## Calculated density of states near the Fermi level and lattice parameter a of crystals of space group R-3m

For 8 crystals of space group R-3m, the density of states near the Fermi level and lattice parameter a given below were calculated with optPBE-vdW using VASP 6.6.1.

```
crystal	DOS within 0.2 eV of the Fermi level (states/eV per atom)	a (Å)
TiMoN2	0.58	3.0175
TiVN2	0.58	2.9721
CuAuO2	0.52	3.5354
TiNbN2	0.45	3.0615
TiAlN2	0.36	2.9273
SiSn	0.22	4.2582
CdSiN2	0.21	3.6404
CdGeN2	0.18	3.7129
```

A higher density of states near the Fermi level tends to go with a smaller lattice parameter a. TiMoN2 departs from this: its density of states near the Fermi level is higher than that of TiAlN2 (0.58 states/eV per atom against 0.36 states/eV per atom), yet its lattice parameter a is larger (3.0175 Å against 2.9273 Å). Crystals that contain titanium, 4 in number, average a density of states near the Fermi level of 0.49 states/eV per atom, the others 0.28 states/eV per atom.